Calculated volume per atom and density of states near the Fermi level of crystals that contain germanium

Below are 10 crystals that contain germanium. Their volume per atom and density of states near the Fermi level come from revTPSS calculations run in VASP. The mean atomic mass is not a calculated result. It follows directly from the formula.

```
crystal,structure,mean atomic mass (u),volume per atom (Å³),DOS within 0.2 eV of the Fermi level (states/eV per atom)
GePb2C,Pmn2_1,125,25.00,0.158
TaNi3Si3Ge,Pm,64,13.06,0.401
SiGe2Sn,R3m,73,25.08,0.049
Si5Ge2Sn,P3m1,51,21.85,0.132
Ge3Sn5Pb2,Cm,123,31.97,0.115
ZrPtGe2,Pmc2_1,108,17.25,0.487
Ni2Pt2SiGe3,Pm,94,14.30,0.335
Ni2Ge,P6_3/mmc,63,11.16,0.580
GeSn3Pb4,P2,157,36.76,0.190
TaSi3Ge4,P-43m,69,22.70,0.447
```

No crystal here has a density of states near the Fermi level above that of Ni2Ge, which is 0.580 states/eV per atom, and none has one below that of SiGe2Sn, which is 0.049 states/eV per atom. On the whole, the density of states near the Fermi level falls as the volume per atom rises: where the volume per atom is larger, the density of states near the Fermi level tends to be lower. ZrPtGe2 and TaNi3Si3Ge go the other way. Although the volume per atom of ZrPtGe2 is larger (17.25 Å³ versus 13.06 Å³), its density of states near the Fermi level of 0.487 states/eV per atom is higher than the 0.401 states/eV per atom found for TaNi3Si3Ge. GeSn3Pb4 and SiGe2Sn also go against the trend. GeSn3Pb4 has the larger volume per atom (36.76 Å³ against 25.08 Å³), yet its density of states near the Fermi level is higher (0.190 states/eV per atom against 0.049 states/eV per atom). The mean density of states near the Fermi level is 0.121 states/eV per atom for the 4 crystals that contain tin and 0.401 states/eV per atom for those that do not.